The formation energy, transverse speed of sound and elastic constant C12 of 18 crystals that contain aluminium are listed in the table below. All values were calculated at the LDA level with CP2K 2026.2.

```
crystal                   formation energy (eV/atom)  transverse speed of sound (km/s)  C12 (GPa)
Al3Bi2As (P3m1)                               -0.106                              2.27         35
AlGaInP3 (P3m1)                               -0.399                              3.38         51
AlInAs2 (P-4m2)                               -0.344                              2.65         30
CaAl2 (cubic Laves)                           -0.374                              4.22         29
Al2AsP (R3m)                                  -0.561                              3.82         51
Al2InBiAs2 (P3m1)                             -0.184                              2.06         37
Al4SbAsP2 (P-42m)                             -0.443                              3.54         56
Al3GaSbAs3 (R3m)                              -0.351                              3.02         41
YAlN2 (R-3m)                                  -1.679                              4.37        141
Al3GaH12 (R-3m)                               -0.083                              4.66         13
Al3CoCu (P3m1)                                -0.438                              4.29         88
ScAlN2 (R-3m)                                 -1.963                              6.20        132
AlGaAg2Se4 (I-4)                              -0.499                              1.92         60
AlIn3Sb3P (R3m)                               -0.138                              2.22         36
Al3P2N (I-4m2)                                -0.779                              4.68         53
AlGa2As3 (I-4m2)                              -0.385                              3.04         27
YAlO3 (cubic perovskite)                      -3.608                              5.34        128
AlGa2SbP2 (P3m1)                              -0.320                              3.10         50
```

The lowest elastic constant C12 is obtained for Al3GaH12, with 13 GPa, and the highest for YAlN2, with 141 GPa. Crystals with a higher formation energy tend to have a lower elastic constant C12. This tendency does not hold for Al2InBiAs2 and AlGa2As3. Although Al2InBiAs2 has the higher formation energy of the two (-0.184 eV/atom against -0.385 eV/atom), its elastic constant C12, 37 GPa, is higher than that of AlGa2As3, 27 GPa. Likewise, Al3CoCu has a higher formation energy than Al2AsP (-0.438 eV/atom and -0.561 eV/atom, respectively), yet the elastic constant C12 of Al3CoCu is higher (88 GPa compared with 51 GPa). The 3 crystals that contain nitrogen have a mean elastic constant C12 of 109 GPa, compared with 49 GPa for the others.